Below are the calculated birefringence and formation energy of 11 crystals of space group R-3m. The calculations used PBEsol as implemented in VASP.

| crystal | birefringence, extraordinary less ordinary index | formation energy (eV/atom) |
|---|---|---|
| B6Sb | 0.1020 | 0.0292 |
| B6As | 0.0414 | -0.1671 |
| Ca3P2O8 | 0.0234 | -2.9827 |
| Ba3As2O8 | 0.0232 | -2.3838 |
| RbLuF4 | 0.0099 | -3.7340 |
| SrCaO2 | 0.0015 | -2.9241 |
| B6P | 0.0005 | -0.2895 |
| ScInN2 | -0.0873 | -0.9398 |
| CuScO2 | -0.1647 | -2.4368 |
| LiLuO2 | -0.2332 | -2.9520 |
| KInS2 | -0.3549 | -0.9385 |

The birefringence ranges from -0.3549 for KInS2 to 0.1020 for B6Sb. The birefringence and the formation energy vary largely independently of one another across the table. The birefringence rises steadily along B6P 0.0005, B6As 0.0414, B6Sb 0.1020, a series in which one element moves down its group of the periodic table. The 3 crystals that contain boron have a mean birefringence of 0.0480, compared with -0.0978 for the others.